## The mean nearest-neighbour distance, density of states near the Fermi level and density of crystals of space group I4/mmm as calculated

I used VASP with r2SCAN to calculate the mean nearest-neighbour distance, density of states near the Fermi level and density of 9 crystals of space group I4/mmm. The table collects the results. Unlike the other columns, the mean atomic mass comes from the formula, not from the calculations.

| crystal | mean atomic mass (u) | mean nearest-neighbour distance (Å) | DOS within 0.2 eV of the Fermi level (states/eV per atom) | density (g/cm³) |
|---|---|---|---|---|
| SrN2 | 38.54 | 1.67 | 0.50 | 4.2 |
| HfF2 | 72.16 | 2.29 | 0.51 | 9.9 |
| LuNi2Ge2 | 87.52 | 2.47 | 0.60 | 9.4 |
| Nb2Mo | 93.92 | 2.78 | 0.89 | 9.1 |
| Nb3Pd4 | 100.63 | 2.72 | 0.74 | 10.3 |
| Hf2Au | 184.65 | 2.96 | 0.31 | 15.2 |
| LaAl4 | 49.37 | 2.75 | 0.48 | 3.9 |
| Al4Co2RhRu | 53.72 | 2.50 | 0.24 | 7.3 |
| SrCu2P2 | 55.33 | 2.55 | 0.22 | 5.5 |

Of the crystals listed, Hf2Au has the highest density (15.2 g/cm³) and LaAl4 the lowest density (3.9 g/cm³). As a rule, the density and the mean atomic mass rise together in this table, though not in every case. One deviation concerns HfF2 and Nb2Mo: with 9.9 g/cm³ against 9.1 g/cm³, HfF2 has the higher density, yet its mean atomic mass, 72.16 u, is lower than the 93.92 u of Nb2Mo. Because the atoms of Nb2Mo occupy 17.11 Å³ each and those of HfF2 occupy 12.12 Å³, Nb2Mo ends up less dense, even with the larger mean atomic mass.